This table holds the density of states near the Fermi level and substitution energy for 11 zinc-doped crystals. None of it is measured: the numbers were computed with PBEsol, using VASP.

| crystal | crystal structure | defect | DOS within 0.4 eV of the Fermi level (states/eV per atom) | substitution energy (eV) |
|---|---|---|---|---|
| AlGaBiAs | R3m | Zn-doped, cell of 28 atoms | 0.11 | 0.1 |
| AlCu | C2/m | Zn-doped, cell of 30 atoms | 0.21 | 0.7 |
| Al2Cu | CdI2 type | Zn-doped, cell of 27 atoms | 0.28 | 0.2 |
| SrAl4 | I4/mmm | Zn-doped, cell of 25 atoms | 0.28 | -0.1 |
| Cr2CuSe4 | spinel | Zn-doped, cell of 28 atoms | 0.31 | -0.5 |
| Al4In2As5P | P3m1 | Zn-doped, cell of 36 atoms | 0.35 | 0.8 |
| MgAl4 | P-1 | Zn-doped, cell of 35 atoms | 0.39 | 0.0 |
| Li11Mg | P-6m2 | Zn-doped, cell of 48 atoms | 0.44 | -0.1 |
| NiCuS2 | P3m1 | Zn-doped, cell of 36 atoms | 0.49 | -0.3 |
| CdSnAs2 | R-3m | Zn-doped, cell of 28 atoms | 0.51 | 0.1 |
| Ti4As3 | I-43d | Zn-doped, cell of 28 atoms | 0.72 | 1.6 |

- The highest density of states near the Fermi level belongs to Zn-doped Ti4As3, with 0.72 states/eV per atom, and the lowest density of states near the Fermi level to Zn-doped AlGaBiAs, with 0.11 states/eV per atom.
- We see no clear connection between the density of states near the Fermi level and the substitution energy in these crystals.
- The 6 crystals that contain aluminium have a mean density of states near the Fermi level of 0.27 states/eV per atom. The others average 0.49 states/eV per atom.

All defects here are neutral. Their energies refer to atoms exchanged with the pure elements.